Films with (10-10) faces: electron affinity, ionisation energy and band gap

We look at 10 films with (10-10) faces. Their electron affinity, ionisation energy and band gap were calculated with revTPSS. The code was VASP. Before these calculations, the structures had been relaxed with PBEsol.

| crystal | crystal structure | film | electron affinity (eV) | ionisation energy (eV) | band gap (eV) |
|---|---|---|---|---|---|
| HgS(10-10) | P6_3mc | 7.2 Å | 4.564 | 5.105 | 0.541 |
| CdS(10-10) | wurtzite | 14.3 Å | 4.364 | 5.916 | 1.552 |
| Cd3Te2S(10-10) | – | 12 Å, S at the surface | 4.227 | 5.518 | 1.290 |
| Cd3Te2Se(10-10) | – | 12 Å, Se at the surface | 4.140 | 5.532 | 1.393 |
| CdTe(10-10) | – | 12 Å, Te at the surface | 3.831 | 5.304 | 1.473 |
| Si(10-10) | P6_3/mmc | 6.6 Å, H-capped | 3.702 | 4.768 | 1.066 |
| ZnBe3Cd2Te3Se3(10-10) | P31m | 18.3 Å | 3.586 | 5.381 | 1.796 |
| AlN(10-10) | wurtzite | 8.1 Å | 2.940 | 5.643 | 2.703 |
| GeC(10-10) | wurtzite | 14.0 Å, H-capped | 1.950 | 4.381 | 2.431 |
| BeO(10-10) | wurtzite | 9.3 Å | 1.177 | 7.070 | 5.893 |

HgS(10-10) has the largest electron affinity, at 4.564 eV. BeO(10-10) has the smallest, at 1.177 eV. Compare electron affinity and band gap. In most cases, the crystal with the larger electron affinity has the smaller band gap. Compare CdS(10-10) with Si(10-10). CdS(10-10) has the larger electron affinity: 4.364 eV against 3.702 eV. Its band gap is larger, though: 1.552 eV against 1.066 eV. Split the table in two. The 3 crystals that contain sulfur have a mean electron affinity of 4.385 eV. The rest have a mean of 3.047 eV.